## Band gap, volume per atom and effective electron mass of crystals that contain arsenic

Using PBE+D3(BJ) in the unnamed plane-wave code, we calculated the band gap, volume per atom and effective electron mass of 6 crystals that contain arsenic, and the results are listed below.

| crystal | structure | band gap (eV) | volume per atom (Å³) | electron mass (mₑ) |
|---|---|---|---|---|
| NbAsS4 | I-4 | 0.4 | 24.9 | 0.863 |
| Sb2AsI2Cl | Pmc2_1 | 0.4 | 30.9 | 0.452 |
| TaAsBr8 | P2/m | 0.4 | 29.7 | 0.465 |
| LuTlAsCl | R3m | 1.7 | 28.0 | 0.722 |
| AsPH8F2 | Cm | 5.0 | 24.1 | 0.610 |
| AsP3H16F4 | Cm | 5.1 | 23.4 | 0.620 |

A larger band gap mostly comes with a smaller volume per atom in this table, though not in every case. Counterexample: LuTlAsCl, band gap 1.7 eV, volume per atom 28.0 Å³, against NbAsS4, band gap 0.4 eV, volume per atom 24.9 Å³. The band gap is larger for LuTlAsCl, the volume per atom larger.